## Calculated elastic constant C11 and lattice parameter c for crystals of space group P312 that contain nitrogen

The table below covers 6 crystals of space group P312 that contain nitrogen. Its columns give the elastic constant C11 and lattice parameter c. None of these values was measured. They come from PET-OMAD-S calculations in UPET.

```
crystal    C11 (GPa)   c (Å)
V6SbN2           209  4.4721
V6AsN2           213  4.4970
V6BiN2           146  4.5176
V6PN2            327  4.5340
Ta6CN2           426  4.9058
ZrHfMo4N6        463  5.7437
```

Crystals with a higher elastic constant C11 tend to have a larger lattice parameter c as well. Take V6SbN2 and V6BiN2. The elastic constant C11 of V6SbN2 is higher, 209 GPa against 146 GPa. But its lattice parameter c is smaller, 4.4721 Å against 4.5176 Å. Of all crystals here, ZrHfMo4N6 has the highest elastic constant C11: 463 GPa. V6BiN2 has the lowest elastic constant C11: 146 GPa. In the series V6PN2 327 GPa, V6AsN2 213 GPa, V6SbN2 209 GPa, V6BiN2 146 GPa, one element moves down its group. The elastic constant C11 goes down every time.